The density, band gap, mean nearest-neighbour distance and Young's modulus in this table came from PBEsol calculations run in GPAW, one for each of the 12 crystals of four elements.

| crystal | structure | density (g/cm³) | band gap (eV) | mean nearest-neighbour distance (Å) | Young's modulus (GPa) |
|---|---|---|---|---|---|
| Sn4TeSeS6 | R3m | 4.9 | 0.166 | 2.614 | 58 |
| CaHfSO2 | P4/mmm | 5.6 | 2.088 | 2.302 | 179 |
| CdGeCS | Pmm2 | 5.4 | 0.000 | 2.118 | 109 |
| K4NiPdAs4 | C2/m | 3.9 | 0.234 | 2.735 | 33 |
| Mg4ZnCdO6 | P2/m | 5.1 | 2.424 | 2.118 | 219 |
| NaAl2AgSe4 | I-4 | 4.1 | 1.628 | 2.476 | 33 |
| Zr2GeSnO8 | Cmm2 | 5.9 | 2.506 | 1.983 | 258 |
| KLiHgTe2 | I-4m2 | 5.6 | 0.585 | 3.030 | 21 |
| ZrHfSi2S2 | Imma | 6.6 | 0.000 | 2.579 | 231 |
| CuAgBi2O4 | P-6m2 | 7.7 | 0.379 | 2.038 | 51 |
| GaInAg2Te4 | I-4 | 6.0 | 0.204 | 2.686 | 44 |
| BaZrSeO2 | P4/mmm | 5.8 | 1.605 | 2.413 | 157 |

On the whole, mean nearest-neighbour distance and Young's modulus pulled in opposite directions here. Where the mean nearest-neighbour distance was larger, the Young's modulus was mostly lower. ZrHfSi2S2 and CuAgBi2O4 were among the cases that broke the trend. With 2.579 Å, ZrHfSi2S2 had a mean nearest-neighbour distance that was larger than the 2.038 Å of CuAgBi2O4, and still its Young's modulus of 231 GPa was higher than the 51 GPa of CuAgBi2O4. As a rule, PBEsol underestimates band gaps compared with measurement.